Crystals that contain cobalt: elastic constant C11, maximum atomic spin moment and volume per atom

The table covers 12 crystals that contain cobalt. Their elastic constant C11, maximum atomic spin moment and volume per atom were obtained from calculations with PBEsol in VASP 6.6.1.

| crystal | C11 (GPa) | max. spin moment of an atom (μB) | volume per atom (Å³) |
|---|---|---|---|
| MnCoNi6 (P4/mmm) | 300.3 | 3.2 | 10.6 |
| Fe2CoGe (F-43m) | 284.8 | 2.6 | 11.2 |
| Co3PbN (Pm-3m) | 271.6 | 0.9 | 11.5 |
| Co3Au (Cu3Au type) | 311.3 | 1.7 | 12.1 |
| MnCoIrSi (F-43m) | 327.5 | 3.2 | 12.2 |
| GaCo2Re (Heusler) | 243.8 | 1.3 | 12.2 |
| AlCoRu (I4mm) | 314.9 | 1.4 | 12.4 |
| MnCo2Sb (Heusler) | 237.4 | 3.4 | 13.0 |
| Co2Sb (P4/nmm) | 186.4 | 1.0 | 13.8 |
| Ti2Al5Co (P4/mmm) | 232.9 | 0.8 | 14.5 |
| TaCoW2 (F-43m) | 360.8 | 1.2 | 14.9 |
| Ta2CoMo (Heusler) | 370.8 | 0.9 | 15.2 |

Sorting by volume per atom leaves the elastic constant C11 without a recognizable pattern. Ta2CoMo marks the upper end of the elastic constant C11 range with 370.8 GPa, and Co2Sb the lower end with 186.4 GPa.